Calculations with PBEsol in VASP gave the density of states near the Fermi level and c-axis product of resistivity and mean free path of 13 crystals that contain ruthenium, which are listed in the table.

\begin{tabular}{lrrr}
\hline
crystal & structure & DOS within 0.2 eV of the Fermi level (states/eV per atom) & c-axis product of resistivity and mean free path (×10⁻¹⁶ Ω m²) \\
\hline
Al3Ru2 & I4/mmm & 0.260 & 31.26 \\
Ti2NbRu3 & P4/mmm & 0.548 & 25.13 \\
Nb2CuRu & P4mm & 0.671 & 14.62 \\
Ta2PtRu & I4/mmm & 0.662 & 12.61 \\
NbAlPtRu & P4mm & 0.716 & 10.18 \\
TiPtRuSi2 & I-4m2 & 0.518 & 8.84 \\
NiRu5 & P-6m2 & 0.955 & 7.15 \\
NiIrRu2 & P-6m2 & 1.040 & 6.39 \\
Cu2AgRu & P4/mmm & 0.612 & 6.12 \\
NbCoRu2 & P4/mmm & 1.083 & 5.89 \\
RhRu3 & R-3m & 1.038 & 5.21 \\
IrRu3 & R-3m & 0.968 & 4.57 \\
Co2IrRu & P4/mmm & 1.267 & 4.25 \\
\hline
\end{tabular}

Crystals with a larger c-axis product of resistivity and mean free path mostly had a lower density of states near the Fermi level. An exception appeared between Nb2CuRu and TiPtRuSi2. The c-axis product of resistivity and mean free path was 14.62 ×10⁻¹⁶ Ω m² for Nb2CuRu and 8.84 ×10⁻¹⁶ Ω m² for TiPtRuSi2, but the density of states near the Fermi level was 0.671 states/eV per atom and 0.518 states/eV per atom, so the density of states near the Fermi level of Nb2CuRu was higher. Likewise, NbAlPtRu showed the larger c-axis product of resistivity and mean free path (10.18 ×10⁻¹⁶ Ω m², compared with 6.12 ×10⁻¹⁶ Ω m² for Cu2AgRu), while its density of states near the Fermi level was higher (0.716 states/eV per atom, compared with 0.612 states/eV per atom). Of all entries, Al3Ru2 gave the largest c-axis product of resistivity and mean free path (31.26 ×10⁻¹⁶ Ω m²) and Co2IrRu the smallest (4.25 ×10⁻¹⁶ Ω m²).